## Calculated Fermi velocity and density of states near the Fermi level of crystals of two elements

Using ABINIT, I obtained the Fermi velocity and density of states near the Fermi level of 7 crystals of two elements at the RPBE level. These calculated values are listed in the table. All calculations start from structures that I relaxed previously with PBEsol. Unlike the other columns, the mean atomic mass is not a result of the calculations but is fixed by the formula.

```
crystal            mean atomic mass (u)  mean Fermi velocity (×10⁵ m/s)  DOS within 0.2 eV of the Fermi level (states/eV per atom)
TaNb (Cmmm)                         137                             5.4                                                        1.4
MgBi (WC type)                      117                            10.2                                                        0.5
TaSi (I-4m2)                        105                             6.4                                                        0.5
SiSn (I-4m2)                         73                            12.5                                                        0.4
SiGe (I-4m2)                         50                            13.2                                                        0.4
TaC (zinc blende)                    96                             7.1                                                        0.3
HfSe2 (fluorite)                    112                             5.2                                                        0.3
```

- On the whole, the mean atomic mass falls as the Fermi velocity rises: where the Fermi velocity is higher, the mean atomic mass is mostly lower.
- I find a departure from this tendency in MgBi and TaSi. The Fermi velocity is 10.2 ×10⁵ m/s for MgBi and 6.4 ×10⁵ m/s for TaSi, so it is higher for MgBi, yet the mean atomic mass of MgBi, 117 u, is higher than the 105 u of TaSi.
- The calculated Fermi velocity is lowest for HfSe2, with 5.2 ×10⁵ m/s, and highest for SiGe, with 13.2 ×10⁵ m/s.